### Crystals that contain silicon: effective hole mass and volume per atom

The table lists the effective hole mass and volume per atom of 12 crystals that contain silicon, calculated with r2SCAN in VASP 6.6.1.

```
crystal              hole mass (mₑ)  volume per atom (Å³)
CaMgSi2O6 (C2/c)              2.166                  11.0
ZrSiC2 (Pm)                   0.559                  12.6
Na2MgSiO4 (C222_1)            3.208                  12.7
Zn3SiGe2C3S3 (P31c)           0.515                  14.7
TiSi2O6 (C222)                2.086                  15.6
Si11Ge (Cm)                   0.251                  20.3
Si7Ge (Cm)                    0.206                  20.4
Si3Ge2 (R-3m)                 0.173                  21.1
Si2GePbO8 (P3m1)              2.321                  21.1
SiGe (P-6m2)                  0.192                  21.3
SiGe (P-3m1)                  0.193                  21.3
Sr3SiO (Imma)                 0.138                  25.7
```

As a tendency, the effective hole mass decreases as the volume per atom increases, so crystals with a larger volume per atom mostly show a smaller effective hole mass. Compared with Zn3SiGe2C3S3, Si2GePbO8 has a larger volume per atom (21.1 Å³ against 14.7 Å³) but a larger effective hole mass (2.321 mₑ against 0.515 mₑ), which runs against the trend. Si2GePbO8 and SiGe (P-3m1) have nearly the same volume per atom (21.1 Å³ and 21.3 Å³) but clearly different effective hole masses (2.321 mₑ and 0.193 mₑ).